**Calculated ionisation energy, electron affinity and minimum direct gap of films that contain chlorine**

The table below lists 6 films that contain chlorine with their ionisation energy, electron affinity and minimum direct gap, all calculated with r2SCAN+D3(BJ) in GPAW 26.7.0. Before these calculations, the structures had been relaxed with PBEsol.

```
crystal         crystal structure    film  ionisation energy (eV)  electron affinity (eV)  minimum direct gap (eV)
CuCl(110)             zinc blende   7.5 Å                    5.40                    3.65                    1.756
Cd2AsCl(11-20)               P3m1   4.4 Å                    5.74                    3.63                    2.413
NaCl(110)               rock salt   7.9 Å                    6.63                    1.46                    5.167
Na2BrCl(110)               P4/mmm  14.4 Å                    6.86                    1.39                    5.472
KCl(001)                rock salt  18.7 Å                    6.56                    0.73                    5.829
CsCl(001)               rock salt   3.5 Å                    5.94                    0.71                    5.237
```

Na2BrCl(110) has the highest ionisation energy in the table at 6.86 eV, and CuCl(110) the lowest ionisation energy at 5.40 eV. There is a tendency for the ionisation energy to be higher where the minimum direct gap is larger. An exception to this is KCl(001) compared with NaCl(110). Its minimum direct gap is larger (5.829 eV against 5.167 eV), and still its ionisation energy (6.56 eV) is lower than that of NaCl(110) (6.63 eV).